Calculated mean nearest-neighbour distance, density and formation energy of crystals that contain tantalum

For 13 crystals that contain tantalum, mean nearest-neighbour distance, density and formation energy were calculated with r2SCAN using the unnamed code. The results are given below.

```
crystal,structure,mean nearest-neighbour distance (Å),density (g/cm³),formation energy (eV/atom)
TaSi,CsCl type,2.71,11.3,-0.02
TaSb2,I4/mcm,2.90,10.6,-0.06
Ta4Si3Ge,Pmmm,2.58,11.5,-0.18
TiTaRe2,P4mm,2.71,15.9,-0.25
Ta3Pt,Pm-3n,2.66,17.8,-0.46
TaNbW2Se8,Pm,2.52,8.4,-0.47
Ta2VWC2,P3m1,2.12,13.5,-0.52
Ta4NbC4,I4/m,2.14,13.1,-0.75
ZrTa6C7,Immm,2.23,13.2,-0.79
Ta2V2CN3,Fmm2,2.13,10.9,-1.02
HfTaNb4N6,Amm2,2.20,10.5,-1.38
BaNaTa2O6,P4/mmm,2.18,7.9,-3.02
TaAlO4,Pc,1.87,7.7,-3.17
```

Mean nearest-neighbour distance and formation energy tend to move together here. Crystals with a larger mean nearest-neighbour distance mostly show a higher formation energy. HfTaNb4N6 and Ta2VWC2 do not follow this tendency. HfTaNb4N6 has the larger mean nearest-neighbour distance (2.20 Å against 2.12 Å), but its formation energy is lower (−1.38 eV/atom against −0.52 eV/atom). TaSb2 has the largest mean nearest-neighbour distance, at 2.90 Å. TaAlO4 has the smallest, at 1.87 Å. Ta4NbC4 and BaNaTa2O6 have nearly the same mean nearest-neighbour distance (2.14 Å and 2.18 Å) but clearly different formation energies (−0.75 eV/atom and −3.02 eV/atom).